## Point defects in crystals that contain oxygen: maximum atomic orbital moment and maximum atomic spin moment

All 10 point defects in crystals that contain oxygen in the table were run with PBEsol+SOC in VASP, and the columns give maximum atomic orbital moment and maximum atomic spin moment. The crystal structures had been relaxed with HSE06 before these calculations.

| crystal | crystal structure | defect | max. orbital moment of an atom (μB) | max. spin moment of an atom (μB) |
|---|---|---|---|---|
| Si2N2O | Cmc2_1 | Ir-doped, cell of 60 atoms | 0.017 | 0.50 |
| ZnGeO3 | Pnma | P-doped, cell of 40 atoms | 0.001 | 0.27 |
| KPH2O4 | Fdd2 | Si-doped, cell of 32 atoms | 0.005 | 0.37 |
| Al4Bi2O9 | Pbam | Ti-doped, cell of 30 atoms | 0.043 | 0.75 |
| YGaO3 | P6_3cm | P-doped, cell of 30 atoms | 0.001 | 0.24 |
| PbTiO3 | P4mm | 25% V | 0.043 | 0.89 |
| LiTaO3 | R3c | 25% Ga | 0.003 | 0.52 |
| Ta2O5 | Pmmn | 25% Mn | 0.027 | 1.95 |
| MgWO4 | P2/c | P-doped, cell of 24 atoms | 0.072 | 0.55 |
| SiO2 | P3_221 | Na-doped, cell of 27 atoms | 0.002 | 0.38 |

In general, a larger maximum atomic spin moment comes with a larger maximum atomic orbital moment in this table. Not every crystal follows the trend. For Ta2O5 with 25% Mn the maximum atomic spin moment is 1.95 μB, larger than the 0.55 μB of P-doped MgWO4, and still its maximum atomic orbital moment (0.027 μB) is smaller than that of P-doped MgWO4 (0.072 μB).